Below are 8 films that contain nitrogen. For each one, the table shows the ionisation energy and band gap that come out of our PW91 calculations in SIESTA 5.4.2. The structures we start from come out of an earlier relaxation with PBEsol, not with the method used here.

\begin{tabular}{lrrrr}
\hline
crystal & crystal structure & film & ionisation energy (eV) & band gap (eV) \\
\hline
BN(10-10) & wurtzite & 11.0 Å & 6.5 & 3.86 \\
Ge3N4(0001) & P6\_3/m & 7.7 Å & 5.8 & 0.72 \\
GaInN2(010) & Cm & 8.4 Å & 5.4 & 0.86 \\
AlIn2N3(100) & Cmc2\_1 & 10.2 Å & 5.1 & 0.98 \\
AlGa2P2N(100) & Imm2 & 5.4 Å & 4.9 & 0.17 \\
MgGeN2(100) & Pna2\_1 & 5.5 Å & 4.7 & 1.57 \\
Sc3Ga2N5(100) & C2/m & 13.5 Å & 4.1 & 0.84 \\
YSc2InN4(100) & I-4m2 & 4.6 Å & 3.4 & 1.07 \\
\hline
\end{tabular}

BN(10-10) has the highest ionisation energy in the table, 6.5 eV, and YSc2InN4(100) has the lowest, 3.4 eV. If we plot band gap against ionisation energy for these crystals, we get no clear pattern.